Calculations with LDA in GPAW 26.7.0 with local orbitals give the densities of states near the Fermi level of the 11 crystals that contain germanium listed here. Before these calculations, the structures were relaxed with a different method, rev-vdW-DF2. The mean atomic mass requires no calculation beyond the formula, so it is not a computed result.

```
crystal      structure  DOS within 0.2 eV of the Fermi level (states/eV per atom)  mean atomic mass (u)
Mo2GePbTe6          R3                                                       0.55                123.73
GePb4C3           P3m1                                                       0.28                117.18
Ge2SnPb2C         P3m1                                                       0.40                115.06
GaGe2SbTe5        P3m1                                                       0.28                108.30
VGe2SbTe5         P3m1                                                       0.45                106.22
ScGaGe2Te5        P3m1                                                       0.40                 99.77
GeSe2        CdI2 type                                                       0.32                 76.86
Si2Ge2SnC         P3m1                                                       0.27                 55.36
Si3Ge2Sn2C3       P3m1                                                       0.16                 50.30
ScGe2SbO5         P3m1                                                       0.24                 43.55
Si4GeC3           P3m1                                                       0.22                 27.63
```

Among these crystals, the density of states near the Fermi level is highest for Mo2GePbTe6 and lowest for Si3Ge2Sn2C3, at 0.55 states/eV per atom and 0.16 states/eV per atom respectively. Crystals with a higher density of states near the Fermi level tend to have a higher mean atomic mass as well. The trend does not hold everywhere. Compared with GePb4C3, VGe2SbTe5 has a higher density of states near the Fermi level (0.45 states/eV per atom against 0.28 states/eV per atom), but its mean atomic mass is lower (106.22 u against 117.18 u). Grouping the table shows a mean density of states near the Fermi level of 0.42 states/eV per atom among the 4 crystals that contain tellurium and of 0.27 states/eV per atom among the remainder.